## Results for the Debye temperature and estimated Vickers hardness of crystals that contain arsenic

The table lists the Debye temperature and estimated Vickers hardness of 16 crystals that contain arsenic, calculated with SevenNet-0 in SevenNet 0.13.0.

| crystal | structure | elastic Debye temperature (K) | estimated Vickers hardness (GPa) |
|---|---|---|---|
| In6SbAs4P | Cm | 183.9 | 2.33 |
| Al2Ga3Sb2As3 | I-4m2 | 234.1 | 3.05 |
| Al5GaAs3P3 | P31m | 380.9 | 5.08 |
| Al2In3As5 | Cm | 237.9 | 3.30 |
| AlInAs2 | P-4m2 | 251.4 | 3.50 |
| Al4BAs5 | Imm2 | 353.4 | 5.03 |
| Ga5InAs5P | P1 | 260.6 | 3.85 |
| AlGa2As3 | C222 | 290.6 | 4.35 |
| GaAs | zinc blende | 264.6 | 3.99 |
| GaAl3As4 | Pmm2 | 330.8 | 4.89 |
| In5AsP4 | Imm2 | 263.1 | 4.06 |
| Al5As4P | I-4 | 385.3 | 5.53 |
| Ga7As2P5 | R3m | 308.2 | 4.36 |
| In6Sb2AsP3 | P31m | 179.4 | 2.12 |
| Al4BSbAs4 | Imm2 | 325.3 | 4.60 |
| Al5InSbAs4P | Cm | 297.4 | 4.01 |

Across the table, the estimated Vickers hardness and the Debye temperature mostly increased together. One deviation concerned AlGa2As3 and Al5InSbAs4P. Although AlGa2As3 had the higher estimated Vickers hardness, with 4.35 GPa against 4.01 GPa, its Debye temperature (290.6 K) was lower than that of Al5InSbAs4P (297.4 K). Among these crystals, the estimated Vickers hardness was highest for Al5As4P, with 5.53 GPa, and lowest for In6Sb2AsP3, with 2.12 GPa.